### Table of Poisson's ratio, elastic constant C44 and elastic constant C33 for crystals of space group P-6m2 that contain germanium

For 20 crystals of space group P-6m2 that contain germanium, this entry gives Poisson's ratio, elastic constant C44 and elastic constant C33 as obtained from PET-OMat-S calculations in UPET.

```
crystal      Poisson's ratio  C44 (GPa)  C33 (GPa)
Cr3Ge2                  0.14       57.5      153.8
Ge3C                    0.22       38.8      179.9
TiCo6Si3Ge3             0.24      103.5      454.8
TiCo6Si2Ge4             0.25       94.1      435.2
NbCo6Si2Ge4             0.25       95.7      435.8
SrMgGe                  0.26       17.1       28.1
SrCdGe                  0.26       17.6       42.9
Ge3Pb                   0.29       17.9       80.8
Fe3Ge2                  0.30       52.5      284.1
TaNi6Si3Ge3             0.30       82.2      351.3
Zn3Ge3B2C2              0.32       29.6      115.4
LaInGe                  0.33       38.4       77.8
Ti2SiGe                 0.33      100.4      182.7
Co3Ge2                  0.34       52.7      294.3
Mn2CoCuGeSn             0.35       21.9      173.8
MgNi4Ge                 0.38       16.0      297.5
InNi4Ge                 0.40       17.1      281.1
CdNi2Cu2Ge              0.41       10.7      243.9
CdNi4Ge                 0.42       11.2      288.1
CdNi2Au2Ge              0.43        7.6      193.5
```

Between Cr3Ge2, at 0.14, and CdNi2Au2Ge, at 0.43, lie all other Poisson's ratios of the table. Crystals with a higher elastic constant C44 tend to have a lower Poisson's ratio.

Compared with SrMgGe, Co3Ge2 has a higher elastic constant C44, 52.7 GPa against 17.1 GPa. Even so, its Poisson's ratio of 0.34 is higher than that of SrMgGe, 0.26. In the comparison of Ti2SiGe with Ge3C, too, the tendency does not hold. With 100.4 GPa, Ti2SiGe has the higher elastic constant C44 of the two (Ge3C: 38.8 GPa), yet its Poisson's ratio of 0.33 is higher than the 0.22 found for Ge3C. A mean Poisson's ratio of 0.39 holds for the 6 crystals that contain nickel. For the remaining crystals it is 0.28.